### Data on change in volume per atom and density of states near the Fermi level for point defects in crystals that contain niobium

For 12 point defects in crystals that contain niobium, the change in volume per atom and density of states near the Fermi level were calculated with PBE using VASP 6.6.1 and are given below.

```
crystal,crystal structure,defect,change in volume (%),DOS within 0.4 eV of the Fermi level (states/eV per atom)
TaNbC2,P-6m2,25% P,10.68,0.456
NbVCN,R3m,25% Sb,7.02,0.434
Ba2TiNbO6,P4/mmm,"Cs-doped, cell of 30 atoms",1.30,0.176
Ti5NbN6,P-3m1,16.7% C,1.04,0.404
NbCo3,P4/mmm,"4.17% Pt, −2% biaxial strain in the (001) plane",0.70,1.034
ScHf2Nb,Pmm2,12.5% Na,0.51,1.051
Nb3W3C5,Cm,6.67% B,0.42,0.416
TaNbRu2,P4/mmm,"Zr-doped, cell of 32 atoms",0.38,0.863
Ta5NbN3,Cm,"O-doped, cell of 27 atoms",0.20,0.417
Ta5NbC6,Pmmm,10% Mo,-0.50,0.338
TaNb3Al12,Pmmm,"V-doped, cell of 32 atoms",-0.90,0.185
HfNbO4,P-4m2,"V-doped, cell of 24 atoms",-1.90,0.610
```

Across these crystals, the density of states near the Fermi level does not follow the change in volume per atom in any evident way. Among these crystals, the density of states near the Fermi level of ScHf2Nb with 12.5% Na is highest, at 1.051 states/eV per atom. That of Cs-doped Ba2TiNbO6 is lowest, at 0.176 states/eV per atom.